**Calculated formation energy and minimum direct gap of crystals that contain cadmium**

For 12 crystals that contain cadmium we calculated the formation energy and minimum direct gap with rev-vdW-DF2, using CP2K. The results are collected in the table below. It should be borne in mind that the mean atomic mass is determined by the formula and not by the calculations.

```
crystal,mean atomic mass (u),formation energy (eV/atom),minimum direct gap (eV)
Cd2Pb2SeS3 (P3m1),101.8,-0.5666,1.538
CdZnS2 (P3m1),60.5,-0.8050,1.144
ZnCd3S4 (P3m1),66.4,-0.7678,1.018
Zn3Cd2SeS4 (R3m),62.8,-0.7757,0.943
Cd5PbSe3S3 (P3m1),91.9,-0.6109,0.791
CdPb4Te4Se (R3m),153.1,-0.4158,0.723
ZnCd3Se3S (R3m),83.9,-0.6499,0.561
ZnCd3Te4 (P3m1),114.1,-0.4877,0.432
ZnCd3Se4 (P3m1),89.8,-0.5976,0.411
Cd7Se5S2 (R3m),89.0,-0.6174,0.382
Cd3TeSeS (Imm2),96.0,-0.5248,0.310
Cd5HgSe3S3 (P3m1),91.3,-0.5776,0.206
```

- A higher formation energy is, on the whole, accompanied by a higher mean atomic mass.
- The comparison of ZnCd3Se4 with Cd5PbSe3S3 runs counter to this trend. Although ZnCd3Se4 has the higher formation energy of the two (-0.5976 eV/atom against -0.6109 eV/atom), its mean atomic mass is lower (89.8 u against 91.9 u).
- Of the crystals considered, CdPb4Te4Se has the highest formation energy, at -0.4158 eV/atom, whereas CdZnS2, at -0.8050 eV/atom, has the lowest.
- The formation energy grows with each step down the group in the series ZnCd3S4 -0.7678 eV/atom, ZnCd3Se4 -0.5976 eV/atom, ZnCd3Te4 -0.4877 eV/atom, in which all other elements are kept the same.
- The 3 crystals that contain tellurium have a mean formation energy of -0.4761 eV/atom, compared with -0.6632 eV/atom for the remainder.